# Films with (0001) faces: surface energy and mean nearest-neighbour distance

The 12 films with (0001) faces in the table below are compared by their surface energy and mean nearest-neighbour distance, which were computed with UPET at the PET-MAD-S 1.6+D3(BJ) level.

| crystal | crystal structure | film | surface energy (J/m²) | mean nearest-neighbour distance (Å) |
|---|---|---|---|---|
| MoSn2(0001) | P6_222 | 4.9 Å | 1.6 | 2.80 |
| In2S3(0001) | R-3c | 11.6 Å | 0.3 | 2.55 |
| WSi2(0001) | P6_222 | 11.0 Å | 2.3 | 2.51 |
| LuF3(0001) | P-3c1 | 3.4 Å | 0.7 | 2.22 |
| Sc2O3(0001) | P-3m1 | 5.5 Å | 0.9 | 2.11 |
| Rh2O3(0001) | R-3c | 6.9 Å | 2.0 | 1.96 |
| Ga2O3(0001) | R-3c | 13.5 Å | 1.5 | 1.89 |
| Al2O3(0001) | R-3c | 13.1 Å | 2.1 | 1.81 |
| AlGaO3(0001) | R-3 | 4.4 Å | 1.5 | 1.80 |
| Ge3N4(0001) | P6_3/m | 7.8 Å | 2.5 | 1.79 |
| B6P(0001) | R-3m | 7.9 Å | 3.4 | 1.72 |
| Si3N4(0001) | P6_3/m | 7.3 Å | 3.2 | 1.67 |

There is a tendency in the table for a higher surface energy to go together with a smaller mean nearest-neighbour distance, even if not every crystal fits it. An example that breaks the trend is WSi2(0001), whose surface energy of 2.3 J/m² is higher than the 1.5 J/m² of AlGaO3(0001), but whose mean nearest-neighbour distance of 2.51 Å is larger than the 1.80 Å of AlGaO3(0001). Of all the crystals in the table, B6P(0001) has the highest surface energy at 3.4 J/m², while In2S3(0001) has the lowest surface energy at 0.3 J/m².